What follows is a table of 8 crystals of three elements together with their bulk modulus, static permittivity and minimum optical phonon frequency. The values are not measured but calculated, using PBEsol as implemented in VASP.

```json
[
  {"crystal": "Cs2PtH6 (Fm-3m)", "bulk modulus (GPa)": 14.3, "static relative permittivity": 5.75, "min. optical phonon at Γ (cm⁻¹)": 58.6},
  {"crystal": "Al3GaO6 (R3)", "bulk modulus (GPa)": 236.9, "static relative permittivity": 11.34, "min. optical phonon at Γ (cm⁻¹)": 213.6},
  {"crystal": "CaMoO4 (I4_1/a)", "bulk modulus (GPa)": 82.1, "static relative permittivity": 11.81, "min. optical phonon at Γ (cm⁻¹)": 103.0},
  {"crystal": "Ca5Se4S (Immm)", "bulk modulus (GPa)": 53.7, "static relative permittivity": 12.08, "min. optical phonon at Γ (cm⁻¹)": 78.6},
  {"crystal": "ScAl3O6 (R-3)", "bulk modulus (GPa)": 179.9, "static relative permittivity": 12.29, "min. optical phonon at Γ (cm⁻¹)": 218.2},
  {"crystal": "AlInO3 (R3c)", "bulk modulus (GPa)": 181.1, "static relative permittivity": 13.37, "min. optical phonon at Γ (cm⁻¹)": 144.8},
  {"crystal": "Tl2BrCl (R-3m)", "bulk modulus (GPa)": 22.2, "static relative permittivity": 19.23, "min. optical phonon at Γ (cm⁻¹)": 34.7},
  {"crystal": "AgBiO2 (R-3m)", "bulk modulus (GPa)": 97.7, "static relative permittivity": 54.65, "min. optical phonon at Γ (cm⁻¹)": 47.4}
]
```

Of the crystals listed, Al3GaO6 has the highest bulk modulus, 236.9 GPa, and Cs2PtH6 the lowest, at 14.3 GPa. A tendency can be seen between the two properties, in that a higher bulk modulus usually comes with a higher minimum optical phonon frequency. The tendency does not hold everywhere. Compared with Ca5Se4S, AgBiO2 has the higher bulk modulus (97.7 GPa against 53.7 GPa) but a minimum optical phonon frequency that is lower, 47.4 cm⁻¹ against 78.6 cm⁻¹.